## Computed mean nearest-neighbour distance and surface energy of films with (11-20) faces

The values in the table were obtained from MEAM calculations in LAMMPS 22 Jul 2025 and cover the mean nearest-neighbour distance and surface energy of 10 films with (11-20) faces.

| crystal | crystal structure | film | mean nearest-neighbour distance (Å) | surface energy (J/m²) |
|---|---|---|---|---|
| Ir(11-20) | hcp | 6.9 Å | 2.7076 | 3.0 |
| Rh(11-20) | hcp | 8.2 Å | 2.6659 | 2.9 |
| Nb4C3(11-20) | R3m | 7.8 Å | 2.1840 | 2.5 |
| NiPt(11-20) | R-3m | 9.3 Å | 2.5468 | 2.1 |
| CuPt(11-20) | R-3m | 9.6 Å | 2.5662 | 2.0 |
| TiAl(11-20) | WC type | 10.1 Å | 2.7658 | 1.8 |
| AlN(11-20) | wurtzite | 6.2 Å | 1.8689 | 1.8 |
| Si5C3(11-20) | R3m | 7.9 Å | 1.8494 | 1.7 |
| CaMg(11-20) | R-3m | 14.8 Å | 3.3252 | 0.5 |
| Li(11-20) | R-3m | 4.6 Å | 3.0205 | 0.4 |

Of the crystals in the table, CaMg(11-20) had the largest mean nearest-neighbour distance, at 3.3252 Å, and Si5C3(11-20) the smallest mean nearest-neighbour distance, at 1.8494 Å. Within this set, knowing the mean nearest-neighbour distance of a crystal said little about its surface energy.